**Transverse speed of sound and formation energy for a set of crystals that contain aluminium**

Each row gives the calculated transverse speed of sound and formation energy of one of 15 crystals that contain aluminium (MACE-MPA-0, MACE 0.3.16).

| crystal | structure | transverse speed of sound (km/s) | formation energy (eV/atom) |
|---|---|---|---|
| TaAlW4Mo2 | P4/mmm | 2.5 | 0.038 |
| TiAl2W | Cmmm | 2.5 | -0.233 |
| Al2In2SbAs2P | P1 | 2.4 | -0.295 |
| TiAl2Ag | P4/mmm | 3.6 | -0.297 |
| AlIn2AsP2 | P3m1 | 2.6 | -0.321 |
| Al5BO | C2 | 3.5 | -0.432 |
| Al5Ni2Cu2Ir | Cm | 3.2 | -0.492 |
| GdAl3Ni | I4mm | 3.0 | -0.571 |
| ScAlGa2N4 | R3m | 4.5 | -0.777 |
| Y3Al3NiPd2 | P-6 | 2.4 | -0.780 |
| AlGa2N3 | P3m1 | 4.4 | -0.840 |
| Y2Sc4AlInN8 | P-1 | 4.7 | -1.434 |
| AlBO3 | R-3c | 6.1 | -2.866 |
| YAlO3 | cubic perovskite | 4.9 | -3.341 |
| LaAlO3 | R-3c | 4.0 | -3.466 |

At the extremes of formation energy stand TaAlW4Mo2 with 0.038 eV/atom and LaAlO3 with -3.466 eV/atom. The transverse speed of sound mostly falls as the formation energy rises: a higher formation energy tends to come with a lower transverse speed of sound. Compare TiAl2Ag and Y3Al3NiPd2: the formation energy is -0.297 eV/atom against -0.780 eV/atom, so higher for TiAl2Ag, but the transverse speed of sound of TiAl2Ag, 3.6 km/s, is higher than the 2.4 km/s of Y3Al3NiPd2.